Table of distance to the site's neighbours and maximum atomic spin moment, point defects in crystals that contain aluminium

For 7 point defects in crystals that contain aluminium, the distance to the site's neighbours and maximum atomic spin moment were calculated in the unnamed code with r2SCAN. The results are tabulated here.

```
crystal	crystal structure	defect	mean distance to neighbours (Å)	max. spin moment of an atom (μB)
AlN	zinc blende	Zn-doped, cell of 54 atoms	2.003	0.1
Al2O3	C2/m	Er-doped, cell of 60 atoms	2.039	2.9
AlP	zinc blende	Ni-doped, cell of 54 atoms	2.290	1.3
AlAs	zinc blende	Ni-doped, cell of 32 atoms	2.374	1.3
LaAlO3	R-3c	Er-doped, cell of 40 atoms	2.638	2.9
AlInIr6	P4/mmm	Co-doped, cell of 32 atoms	2.772	1.9
TaNb3Al12	P2/m	Ni-doped, cell of 32 atoms	2.784	0.7
```

No clear relation between the maximum atomic spin moment and the distance to the site's neighbours is seen in this table.